### Films that contain aluminium: electron affinity, ionisation energy and minimum direct gap

For each of 9 films that contain aluminium, the table shows the electron affinity, ionisation energy and minimum direct gap. These figures were computed with PBEsol+D3(BJ), using GPAW 26.7.0. The structures were relaxed with a different method, PBEsol, before these calculations.

```
crystal          crystal structure                    film  electron affinity (eV)  ionisation energy (eV)  minimum direct gap (eV)
AlGaO3(11-20)                  R3c                   9.8 Å                     4.8                   7.123                    2.288
Al7As5P2(110)                    –  14 Å, P at the surface                     4.7                   5.411                    1.262
Al3InAs4(010)                   Cm                  10.2 Å                     4.5                   5.254                    1.113
Al2In2BAs5(010)                 Cm                   7.9 Å                     4.3                   5.178                    0.841
AlGaSbP(11-20)                P3m1                  16.4 Å                     4.2                   4.595                    0.402
AlAgS2(110)                  I-42d                   9.9 Å                     4.1                   6.062                    2.090
AlIn2SbP2(100)                Imm2                   8.4 Å                     3.9                   4.881                    1.120
AlAs(11-20)               wurtzite                  10.0 Å                     3.8                   5.365                    1.737
AlN(110)               zinc blende                  10.8 Å                     3.1                   5.644                    2.668
```

At one end of the minimum direct gap column stands AlN(110) with 2.668 eV. At the other end stands AlGaSbP(11-20) with 0.402 eV. Where the ionisation energy is higher, the minimum direct gap is mostly larger too. AlGaO3(11-20) and AlN(110) go against this. Although AlGaO3(11-20) has the higher ionisation energy of the two (7.123 eV and 5.644 eV), its minimum direct gap of 2.288 eV is smaller than the 2.668 eV of AlN(110).